This table gives the surface energy, electron affinity and band gap of 10 films with (001) faces that contain sulfur. Every value was computed with PBEsol using VASP 6.6.1.

\begin{tabular}{lrrrrr}
\hline
crystal & crystal structure & film & surface energy (J/m²) & electron affinity (eV) & band gap (eV) \\
\hline
OsS2(001) & Pa-3 & 11.2 Å & 1.63 & 4.589 & 0.4 \\
La2SO6(001) & C2/c & 7.9 Å & 0.77 & 0.993 & 4.0 \\
AlGaS3(001) & C2/m & 20.3 Å & 0.68 & 5.287 & 1.2 \\
ZnS(001) & P4\_2/mnm & 15.2 Å & 0.55 & 3.670 & 2.4 \\
CaS(001) & rock salt & 11.3 Å & 0.49 & 2.562 & 2.3 \\
SrS(001) & rock salt & 9.0 Å & 0.44 & 2.145 & 2.4 \\
Na2S(001) & Pnma & 16.6 Å & 0.41 & 2.030 & 1.9 \\
Na2SO4(001) & Fddd & 12.3 Å & 0.32 & 2.137 & 4.9 \\
PtS2(001) & Pnnm & 7.4 Å & 0.20 & 4.381 & 0.3 \\
KSbS2(001) & C2/c & 8.8 Å & 0.19 & 3.395 & 1.2 \\
\hline
\end{tabular}

No clear relation between electron affinity and surface energy appears in this table.